For this exercise we computed the electron affinity and minimum direct gap of 9 single layers with PBE, using CP2K, and collected the results in the following table.

\begin{tabular}{lrr}
\hline
crystal & electron affinity (eV) & minimum direct gap (eV) \\
\hline
CdSiCl6 & 3.997 & 3.690 \\
TaReSe4 & 4.086 & 1.234 \\
AsTeCl & 4.282 & 1.789 \\
GaP & 4.301 & 1.997 \\
BiTeCl & 4.371 & 1.918 \\
Zr2PtSe6 & 4.799 & 1.025 \\
InGeBiSe4 & 5.132 & 0.883 \\
SiSe2 & 5.187 & 1.113 \\
In2Se3 & 5.704 & 0.679 \\
\hline
\end{tabular}

As for the electron affinity, the two ends of the range are marked by In2Se3 with 5.704 eV and by CdSiCl6 with 3.997 eV. Crystals with a larger minimum direct gap tend to have a smaller electron affinity. Contrary to this tendency, GaP has a larger minimum direct gap than TaReSe4 (1.997 eV against 1.234 eV), while its electron affinity is larger (4.301 eV against 4.086 eV).